For 12 crystals of space group Immm, the table lists density and formation energy as calculated at the PBE level in VASP 6.6.1.

```json
[
  {"crystal": "Pt2Ru", "density (g/cm³)": 18.19, "formation energy (eV/atom)": 0.03},
  {"crystal": "Hf2NiRu", "density (g/cm³)": 12.91, "formation energy (eV/atom)": -0.57},
  {"crystal": "ZrHf4N5", "density (g/cm³)": 12.36, "formation energy (eV/atom)": -1.76},
  {"crystal": "W2MoSi6", "density (g/cm³)": 8.54, "formation energy (eV/atom)": -0.39},
  {"crystal": "Nb3CN2", "density (g/cm³)": 8.02, "formation energy (eV/atom)": -0.90},
  {"crystal": "ZnPb2TeSe2", "density (g/cm³)": 7.60, "formation energy (eV/atom)": -0.38},
  {"crystal": "Zr3Ti4N7", "density (g/cm³)": 6.21, "formation energy (eV/atom)": -1.70},
  {"crystal": "Ge2SnTe3", "density (g/cm³)": 6.15, "formation energy (eV/atom)": -0.14},
  {"crystal": "Y2AlN3", "density (g/cm³)": 5.30, "formation energy (eV/atom)": -1.31},
  {"crystal": "AlIn5P6", "density (g/cm³)": 5.20, "formation energy (eV/atom)": 0.21},
  {"crystal": "ZrTiGe2S8", "density (g/cm³)": 3.59, "formation energy (eV/atom)": -0.63},
  {"crystal": "Al6Co", "density (g/cm³)": 3.52, "formation energy (eV/atom)": -0.13}
]
```

There is no evident tendency linking formation energy and density among these entries.